**Point defects in crystals that contain chlorine: maximum atomic spin moment and maximum gap near the Fermi level**

All values in the table are calculated results: the maximum atomic spin moment and maximum gap near the Fermi level of 7 point defects in crystals that contain chlorine, obtained with LDA in SIESTA. The geometries were relaxed first, using PBEsol, and then kept fixed for these calculations.

| crystal | crystal structure | defect | max. spin moment of an atom (μB) | max. gap near the Fermi level (eV) |
|---|---|---|---|---|
| Cs2ReCl6 | Fm-3m | Te-doped, cell of 36 atoms | 2.147 | 0.4 |
| KCl | rock salt | O-doped, cell of 32 atoms | 0.976 | 3.9 |
| RbK2Cl3 | I4/mmm | S-doped, cell of 30 atoms | 0.887 | 3.7 |
| CsCl | CsCl type | Se-doped, cell of 32 atoms | 0.840 | 4.0 |
| Rb2ICl | P4/mmm | S-doped, cell of 32 atoms | 0.755 | 3.0 |
| Rb4HCl3 | P4/mmm | Se-doped, cell of 32 atoms | 0.532 | 3.0 |
| PbCl2 | Pnma | Au-doped, cell of 24 atoms | 0.375 | 2.1 |

We looked for a link between the maximum gap near the Fermi level and the maximum atomic spin moment, but in this table there is no clear one.